## Results for gold vacancies: maximum shift of a host atom and defect formation energy

The following 10 gold vacancies are shown with maximum shift of a host atom and defect formation energy. The calculations used PET-OMAD-S and were run in UPET.

\begin{tabular}{lrrrr}
\hline
crystal & crystal structure & defect & max. shift of a host atom (Å) & defect formation energy (eV) \\
\hline
InAgAu3 & P3m1 & Au vacancy (next to 2 Ag, 6 Au and 3 In), cell of 29 atoms & 0.39 & 0.78 \\
Ga2InAu2 & P6\_3/mmc & Au vacancy, cell of 29 atoms & 0.30 & 1.30 \\
Cu5AuSn2 & Amm2 & Au vacancy, cell of 31 atoms & 0.23 & 0.43 \\
ZnAu & NiAs type & Au vacancy, cell of 31 atoms & 0.19 & 1.27 \\
CuAu5Sn6 & R-3 & Au vacancy (site 3 of 3), cell of 23 atoms & 0.16 & 0.73 \\
Au5Sn & R32 & Au vacancy (next to 10 Au and 2 Sn), cell of 23 atoms & 0.12 & 0.37 \\
AuPt3 & C2/c & Au vacancy, cell of 31 atoms & 0.09 & 0.97 \\
Ag2Au7 & P-31m & Au vacancy (next to 2 Ag and 10 Au), cell of 26 atoms & 0.06 & 0.67 \\
MgAu & CsCl type & Au vacancy, cell of 31 atoms & 0.03 & 1.08 \\
Zr3Au & Pm-3n & Au vacancy, cell of 31 atoms & 0.02 & 2.38 \\
\hline
\end{tabular}

At 2.38 eV, the defect formation energy of the Au vacancy in Zr3Au is the highest here. The defect formation energy of the Au vacancy in Au5Sn, 0.37 eV, is the lowest. The defect formation energy does not follow the maximum shift of a host atom in any clear way. The table can be split by whether the crystals contain tin. The 3 that do have a mean defect formation energy of 0.51 eV. The others have a mean of 1.21 eV.